# Calculated densities of states near the Fermi level of crystals of space group Cmmm

For 7 crystals of space group Cmmm I have computed the densities of states near the Fermi level with RPBE, using SIESTA. The results are collected in the table below. The atomic positions and cell shapes are those obtained by an earlier relaxation with PBE. I have included the mean atomic mass for reference. It is taken from the formula, not computed.

```
crystal   mean atomic mass (u)  DOS within 0.2 eV of the Fermi level (states/eV per atom)
TaNb3C4                   63.5                                                       0.35
VWO4                      49.8                                                       0.40
TaNb3N4                   64.5                                                       0.46
TaNb3P4                   72.9                                                       0.73
FeCo                      57.4                                                       0.78
TaNb3Ru4                 108.0                                                       0.87
Fe3Co2Ni                  57.3                                                       0.93
```

The density of states near the Fermi level ranges from 0.35 states/eV per atom for TaNb3C4 to 0.93 states/eV per atom for Fe3Co2Ni. For these crystals, density of states near the Fermi level and mean atomic mass seem to vary independently of one another.